## Calculated band gap and volume per atom of crystals that contain oxygen

The values in this table come from PBEsol calculations in GPAW and cover the band gap and volume per atom of 8 crystals that contain oxygen.

| crystal | structure | band gap (eV) | volume per atom (Å³) |
|---|---|---|---|
| MgZrTiO5 | Amm2 | 3.1 | 12.3 |
| MgHfTiO5 | C2/m | 3.0 | 12.3 |
| ZrHfTi2O8 | Pmmm | 2.1 | 11.5 |
| CsZr2BiO6 | P4/mmm | 2.0 | 14.2 |
| Ba2TiNbO6 | P4/mmm | 0.0 | 13.1 |
| Ti3NbO8 | Immm | 0.0 | 10.7 |
| Ba2NbSnO6 | Fm-3m | 0.0 | 14.7 |
| SrRu2PbO6 | I-42m | 0.0 | 12.0 |

In this table, the band gap and the volume per atom show no clear relation. Among the 3 crystals that contain niobium, the mean band gap is 0.0 eV, against 2.0 eV for all other entries.

The band gaps from PBEsol tend to be smaller than the measured gaps.